Calculated density of states near the Fermi level and substitution energy for carbon-doped crystals

For 12 carbon-doped crystals, the density of states near the Fermi level and substitution energy were calculated with PBE using GPAW, and the results are given below.

```
crystal   crystal structure                     defect  DOS within 0.4 eV of the Fermi level (states/eV per atom)  substitution energy (eV)
Si4Ge5Pb              I-4m2  C-doped, cell of 50 atoms                                                      0.139                     1.672
GePb            zinc blende  C-doped, cell of 32 atoms                                                      0.201                     2.920
ScAl2P3               P-6m2  C-doped, cell of 24 atoms                                                      0.299                     2.622
WB2                P6_3/mmc  C-doped, cell of 48 atoms                                                      0.306                     2.925
HfWN2                 P-6m2  C-doped, cell of 36 atoms                                                      0.321                     0.316
ZrN               rock salt  C-doped, cell of 32 atoms                                                      0.321                     1.264
Hf2TiN3                P2/m  C-doped, cell of 24 atoms                                                      0.341                     1.129
NbH2               fluorite  C-doped, cell of 24 atoms                                                      0.422                     1.807
MoN                P6_3/mmc  C-doped, cell of 32 atoms                                                      0.429                     0.155
Ti2N               I4_1/amd  C-doped, cell of 30 atoms                                                      0.505                     1.829
Co2B                 I4/mcm  C-doped, cell of 24 atoms                                                      1.019                     1.944
Co                      fcc  C-doped, cell of 27 atoms                                                      1.107                     2.161
```

For these crystals, knowing the substitution energy says little about the density of states near the Fermi level. Only neutral defects are considered, and each energy assumes that atoms are exchanged with the pure elements.